Crystals that contain selenium: bulk modulus, elastic constant C44, band gap and shear modulus

For 9 crystals that contain selenium, the bulk modulus, elastic constant C44, band gap and shear modulus below were calculated with PBEsol in GPAW.

```
crystal            bulk modulus (GPa)  C44 (GPa)  band gap (eV)  shear modulus (GPa)
Ge2SeS (R-3m)                      70       74.5           0.00                   52
Be2SeS (I-42d)                     88       73.9           2.62                   59
Pb3Se2S (P-3m1)                    56       49.5           0.00                   31
Sn2SeO3 (R-3m)                     76       45.1           1.60                   44
MgZnSe2 (P-6m2)                    57       24.1           0.00                   17
Mg4Se3S (P-43m)                    50       23.3           2.62                   16
Hg4TeSe2S (P-42m)                  50       19.7           0.00                   13
CaGa2Se4 (I-4)                     29       16.9           2.11                   15
Y4AsPSe3 (P-6m2)                   60        6.6           0.00                   15
```

The highest elastic constant C44 belongs to Ge2SeS, at 74.5 GPa, and the lowest elastic constant C44 to Y4AsPSe3, at 6.6 GPa. As a tendency, the elastic constant C44 is higher where the shear modulus is higher.

Compare Y4AsPSe3 and Hg4TeSe2S: Y4AsPSe3 has the higher shear modulus (15 GPa, 13 GPa), but the lower elastic constant C44 (6.6 GPa, 19.7 GPa). Those that contain sulfur, 5 in all, average 48.2 GPa in elastic constant C44. The remaining crystals average 23.2 GPa.